Defect formation energy, maximum shift of a host atom and outward shift of the neighbours of point defects in crystals that contain phosphorus

For 11 point defects in crystals that contain phosphorus we calculated the defect formation energy, maximum shift of a host atom and outward shift of the neighbours with PBEsol in the unnamed code, and the table collects those values.

| crystal | crystal structure | defect | defect formation energy (eV) | max. shift of a host atom (Å) | mean outward shift of neighbours (Å) |
|---|---|---|---|---|---|
| RuP4 | P-1 | P vacancy (site 1 of 6), cell of 29 atoms | 3.526 | 0.19 | 0.0 |
| AlP | wurtzite | Al vacancy, cell of 35 atoms | 5.112 | 0.11 | -0.1 |
| Nb3P2C | R32 | P vacancy, cell of 23 atoms | 3.224 | 0.05 | 0.0 |
| Cd2PCl | R3m | Cd-on-P antisite, cell of 28 atoms | 1.131 | 0.92 | -0.1 |
| TaNbP2 | Pc | Ta vacancy, cell of 31 atoms | 4.722 | 0.08 | 0.0 |
| LiNi2P2 | I4/mmm | P vacancy, cell of 24 atoms | 2.690 | 0.17 | 0.0 |
| KMgP | P4/nmm | K vacancy, cell of 23 atoms | 1.977 | 0.16 | -0.1 |
| KCd4P3 | R-3m | P vacancy (4-fold site), −3% biaxial strain in the (0001) plane, cell of 31 atoms | 1.344 | 0.24 | -0.1 |
| Al4PN3 | P-43m | N-on-P antisite, cell of 64 atoms | -3.325 | 0.28 | -0.3 |
| GaIn2P3 | P3m1 | P vacancy (site 6 of 6), cell of 35 atoms | 3.195 | 0.61 | -0.1 |
| Na6BiP | P-6m2 | Na vacancy (11-fold site), cell of 23 atoms | 0.997 | 0.51 | -0.1 |

There's a tendency here in the other direction. Where the maximum shift of a host atom is larger, the defect formation energy is usually lower. If you compare the P vacancy in GaIn2P3 with the P vacancy in KCd4P3, it goes against the trend. The P vacancy in GaIn2P3 has the larger maximum shift of a host atom (0.61 Å against 0.24 Å), and still its defect formation energy (3.195 eV) is higher than that of the P vacancy in KCd4P3 (1.344 eV).

Here every defect is neutral, and the pure elements serve as the source and sink for the exchanged atoms.